I calculated the effective electron mass and minimum direct gap of 11 crystals that contain gallium with PBEsol in SIESTA 5.4.2, and the table below lists the results. All geometries come from an earlier relaxation with PBE. The mean atomic mass is not a result of the calculations. It follows from the formula.

\begin{tabular}{lrrrr}
\hline
crystal & structure & mean atomic mass (u) & electron mass (mₑ) & minimum direct gap (eV) \\
\hline
YGaO3 & I4/mcm & 41.33 & 0.800 & 3.60 \\
LuYGa2O6 & P4/mmm & 49.93 & 0.478 & 3.02 \\
AlGa4P5 & I-4 & 46.07 & 0.324 & 1.99 \\
Al2Ga3P5 & I-4m2 & 41.80 & 0.314 & 1.45 \\
LuGaO3 & P6\_3/mmc & 58.54 & 0.296 & 2.44 \\
ScGa3O6 & P-3m1 & 35.01 & 0.276 & 2.04 \\
Y4Ga3BN8 & Pm & 42.98 & 0.270 & 0.53 \\
YAl3Ga2N6 & P3m1 & 32.78 & 0.231 & 2.23 \\
Ga2AsP & P3m1 & 61.34 & 0.156 & 0.71 \\
GaInP2 & Cm & 61.62 & 0.076 & 0.73 \\
AlGa4As5 & I-4 & 68.05 & 0.034 & 0.56 \\
\hline
\end{tabular}

Where the effective electron mass is larger, the minimum direct gap is usually larger too. The rule is not strict. One exception is Al2Ga3P5: its effective electron mass is larger than that of YAl3Ga2N6 (0.314 mₑ against 0.231 mₑ), yet its minimum direct gap is smaller (1.45 eV against 2.23 eV). Taking only the 4 crystals that contain oxygen, I get a mean minimum direct gap of 2.77 eV. The others give 1.17 eV. Of all rows, YGaO3 shows the largest minimum direct gap, at 3.60 eV. The smallest minimum direct gap belongs to Y4Ga3BN8, at 0.53 eV.

These calculations don't tell me whether all of these crystals can actually be made. Some exist only on paper.